### Hydrogen interstitials compared by defect formation energy and maximum shift of a host atom

The table lists 9 hydrogen interstitials with their defect formation energy and maximum shift of a host atom. We calculate all values with PET-MAD-S 1.6+D3(BJ) in UPET.

```
crystal  crystal structure                                                                   defect  defect formation energy (eV)  max. shift of a host atom (Å)
NbP                 I4_1md                                         H interstitial, cell of 37 atoms                         0.008                            0.0
TaNbP2                  Cm                                         H interstitial, cell of 25 atoms                         0.085                            0.0
Sn2SeS3               P3m1                                         H interstitial, cell of 25 atoms                         0.364                            0.1
Hf3N4                Fd-3m                                         H interstitial, cell of 29 atoms                         1.282                            0.2
HfO2                P2_1/c                                         H interstitial, cell of 25 atoms                         1.314                            0.2
SrAgAs            P6_3/mmc                                         H interstitial, cell of 25 atoms                         0.864                            0.4
SiGe4                 C2/m                                         H interstitial, cell of 31 atoms                         1.345                            0.4
GaTeCl                Pnnm                                         H interstitial, cell of 25 atoms                         1.383                            0.4
SiGe7                 Cmm2  H interstitial, −1% biaxial strain in the (110) plane, cell of 33 atoms                         1.250                            0.5
```

As a rule, a higher defect formation energy comes with a larger maximum shift of a host atom. The rule is a tendency, not a law. The H interstitial in SrAgAs has a defect formation energy of 0.864 eV and a maximum shift of a host atom of 0.4 Å. The H interstitial in HfO2 has a higher defect formation energy, 1.314 eV. Its maximum shift of a host atom, 0.2 Å, is nonetheless smaller. This pair goes against the trend. The defect formation energy of the H interstitial in GaTeCl is 1.383 eV. This is the highest value here. The lowest value belongs to the H interstitial in NbP, at 0.008 eV.

The defects have no charge, and their energies assume exchange of atoms with the pure elements.